Listed here are 12 crystals of space group P4/mbm with their lattice parameter a and elastic constant C12, each obtained from a MACE-MPA-0 calculation in MACE 0.3.16.

```
crystal   a (Å)  C12 (GPa)
MnCr2B2    5.50      139.9
MgHfO3     5.57      155.7
SrHfO3     5.78       88.5
HfPbO3     5.83      109.6
Nb2MnB2    5.86      162.9
Hf2AlNi2   6.98      111.9
Ga3Ge2     7.18      121.0
Al3Ge2     7.63       84.7
La2Cu2Ag   7.72       42.5
Cs3CuF5    8.00       15.3
Cs3PtF5    8.05       17.0
Y3Ag2      8.33       55.7
```

Where the lattice parameter a is larger, the elastic constant C12 is usually lower. The trend does not hold for Ga3Ge2 and SrHfO3. Although Ga3Ge2 has the larger lattice parameter a (7.18 Å against 5.78 Å), its elastic constant C12 is higher: 121.0 GPa against 88.5 GPa. With almost equal lattice parameters a, 5.78 Å for SrHfO3 and 5.86 Å for Nb2MnB2, the two still differ in elastic constant C12: 88.5 GPa against 162.9 GPa. At 162.9 GPa, the elastic constant C12 of Nb2MnB2 is the highest in the set, while Cs3CuF5 comes lowest with 15.3 GPa.